The table lists 11 films that contain oxygen. For each one it gives the band gap and ionisation energy. All values were calculated with r2SCAN in VASP. The structures themselves were not relaxed here. That was done before, with PBEsol.

```
crystal	crystal structure	film	band gap (eV)	ionisation energy (eV)
NaLi9O5(311)	–	14 Å, Na at the surface	1.8	2.9
Mg2CdO3(100)	C2/m	19.8 Å	2.3	4.8
Sc2BiBrO4(101)	P4/mmm	3.6 Å	2.7	5.9
MnWO4(001)	P2/c	5.0 Å	2.5	6.2
TaNO(001)	C2/m	19.2 Å	2.0	6.3
In2O3(001)	C2/c	10.6 Å	1.8	6.5
AlHO2(010)	Pnma	7.1 Å	4.6	6.8
HfO2(100)	–	12 Å, O at the surface	4.6	8.0
NbAlO4(100)	C2/m	11.6 Å	3.8	8.1
GeO2(001)	rutile	5.8 Å	2.9	8.6
SnSiO4(010)	Pc	16.0 Å	3.3	8.7
```

- Crystals with a higher ionisation energy mostly have a larger band gap as well. The rule is not strict, though.
- Not every crystal fits. In2O3(001) has a higher ionisation energy than Sc2BiBrO4(101), 6.5 eV against 5.9 eV. Yet its band gap is smaller, 1.8 eV against 2.7 eV.
- GeO2(001) breaks the pattern too when set beside AlHO2(010). It has the higher ionisation energy of the two, 8.6 eV against 6.8 eV. Its band gap of 2.9 eV is still smaller than the 4.6 eV found for AlHO2(010).